# Point defects in crystals that contain arsenic: maximum shift of a host atom, outward shift of the neighbours and defect formation energy

This entry collects calculated values of the maximum shift of a host atom, outward shift of the neighbours and defect formation energy for 17 point defects in crystals that contain arsenic. All calculations were carried out in VASP at the PBEsol level.

```
crystal      crystal structure                                             defect  max. shift of a host atom (Å)  mean outward shift of neighbours (Å)  defect formation energy (eV)
KSnAs                   P6_3mc                        K vacancy, cell of 23 atoms                            0.1                                  0.00                          1.67
Al6AsP5                  P-4m2                 P-on-As antisite, cell of 48 atoms                            0.1                                 -0.06                         -0.32
BaPd2As2                P4/mmm                       Pd vacancy, cell of 29 atoms                            0.1                                 -0.02                          0.92
Ba2AuPtAs2               P-6m2                Au-on-Pt antisite, cell of 24 atoms                            0.1                                  0.07                          0.03
LiCoAs                  P4/nmm                       As vacancy, cell of 23 atoms                            0.1                                 -0.02                          2.90
Al4In2As3P3                 Cm   P-on-Al antisite (site 3 of 4), cell of 36 atoms                            0.1                                  0.05                          2.65
Al2GaIn2As5                R3m  As-on-Al antisite (site 1 of 2), cell of 30 atoms                            0.2                                  0.12                          2.02
Al5AsP4                    I-4                Al-on-As antisite, cell of 40 atoms                            0.2                                  0.11                          4.03
In2AsP                   I-42d                 P-on-In antisite, cell of 32 atoms                            0.2                                 -0.15                          2.07
Al2Ga5As7                  R3m         Ga vacancy (site 4 of 5), cell of 41 atoms                            0.3                                 -0.25                          3.24
GaInAsP             I2_12_12_1                       Ga vacancy, cell of 31 atoms                            0.4                                 -0.24                          3.49
Ga6As5P                   P3m1         As vacancy (site 5 of 5), cell of 35 atoms                            0.4                                 -0.33                          3.02
Ga2SbAs                    R3m         Sb vacancy (site 1 of 2), cell of 31 atoms                            0.5                                 -0.26                          2.31
Ga3SbAsP                  P3m1                       Sb vacancy, cell of 23 atoms                            0.5                                 -0.28                          1.90
Al3InSb2As2               Pmm2                       In vacancy, cell of 31 atoms                            0.6                                 -0.37                          2.08
AlGaInAs3                   Pm         As vacancy (site 2 of 6), cell of 23 atoms                            0.9                                 -0.17                          2.92
CdSnAsP                    R3m                       Sn vacancy, cell of 27 atoms                            2.4                                 -0.74                          1.33
```

Taken as a whole, the data suggest that a larger maximum shift of a host atom is usually accompanied by a smaller outward shift of the neighbours. An exception is the As-on-Al antisite in Al2GaIn2As5 compared with the P-on-As antisite in Al6AsP5: its maximum shift of a host atom is larger, 0.2 Å against 0.1 Å, yet its outward shift of the neighbours, 0.12 Å, is larger than the -0.06 Å of the P-on-As antisite in Al6AsP5. Of all entries, the outward shift of the neighbours is largest for the As-on-Al antisite in Al2GaIn2As5 and smallest for the Sn vacancy in CdSnAsP, the values being 0.12 Å and -0.74 Å respectively.